Calculated maximum zone-centre phonon frequency without LO shift and density of crystals of four elements

This table brings together 9 crystals of four elements and reports their maximum zone-centre phonon frequency without LO shift and density, which we compute with MACE-MPA-0+D3(BJ) in MACE 0.3.16.

```
crystal      structure  max. phonon at Γ, no LO shift (cm⁻¹)  density (g/cm³)
Na2TlAgO2         I4mm                                 496.3             6.22
La2YCu3O6         C2/m                                 649.4             5.27
HfSnSe2S2         P3m1                                 316.9             6.14
GaB3P2N2          Pmm2                                1255.2             2.93
YBiS2O          P4/nmm                                 512.7             5.95
GaIn3Bi2As2      P-4m2                                 208.5             6.44
Sb2TeSeS           R3m                                 235.2             6.02
Ba3Ti2SnO9        Cmmm                                 716.6             6.41
AgAsH4O4          P2/m                                3676.3             4.08
```

Of all entries, GaIn3Bi2As2 shows the highest density (6.44 g/cm³), while GaB3P2N2 shows the lowest (2.93 g/cm³). The table shows a tendency for the density to decrease as the maximum zone-centre phonon frequency without LO shift increases. Compare Ba3Ti2SnO9 with Sb2TeSeS: the maximum zone-centre phonon frequency without LO shift of Ba3Ti2SnO9, 716.6 cm⁻¹, exceeds that of Sb2TeSeS, 235.2 cm⁻¹, yet the density of Ba3Ti2SnO9, 6.41 g/cm³, is higher than the 6.02 g/cm³ of Sb2TeSeS.